Calculated change in volume per atom and maximum atomic spin moment for point defects in crystals that contain cobalt

Below are change in volume per atom and maximum atomic spin moment for 16 point defects in crystals that contain cobalt. They come from calculations with PBEsol, carried out in the unnamed code.

| crystal | crystal structure | defect | change in volume (%) | max. spin moment of an atom (μB) |
|---|---|---|---|---|
| CoF2 | P4_2/mnm | In-doped, −1.6% biaxial strain in the (001) plane, cell of 24 atoms | 2.6 | 2.5 |
| La2Co3 | Cmce | 5.56% Fe | 0.3 | 1.8 |
| Co4Cu3 | P3m1 | 16.7% Ni | -0.6 | 1.7 |
| Co3W | P6_3/mmc | Pd-doped, cell of 24 atoms | 1.8 | 0.3 |
| AlFeCo2 | Heusler | Ir-doped, cell of 32 atoms | 1.5 | 2.8 |
| CoS2 | Pa-3 | 6.25% Se | 1.2 | 0.7 |
| MnCo2Sn | Heusler | Bi-doped, cell of 32 atoms | 1.0 | 3.2 |
| Co3Rh | Cu3Au type | Cu-doped, cell of 32 atoms | -0.7 | 1.7 |
| Co9Pd5 | P3m1 | 11.1% Fe | 0.5 | 2.6 |
| TiCo | CsCl type | Ni-doped, cell of 32 atoms | 0.2 | 0.8 |
| Fe3Co4Ni5 | Amm2 | Cu-doped, cell of 24 atoms | 0.4 | 2.7 |
| MgCo2 | P6_3/mmc | Ni-doped, cell of 36 atoms | 0.0 | 1.3 |
| Co | fcc | Zr-doped, cell of 27 atoms | 3.1 | 1.7 |
| FeCo2Si | Heusler | Cr-doped, cell of 32 atoms | 0.4 | 2.8 |
| MnFeCo2Ni4 | Pmm2 | 12.5% Cu | 0.4 | 3.0 |
| Al4CoNiPt2 | Amm2 | Fe-doped, +1.5% biaxial strain in the (001) plane, cell of 32 atoms | -0.2 | 0.8 |

Of all entries, Zr-doped Co shows the largest change in volume per atom (3.1 %) and Cu-doped Co3Rh the smallest (-0.7 %). Knowing the maximum atomic spin moment of a crystal here says little about its change in volume per atom.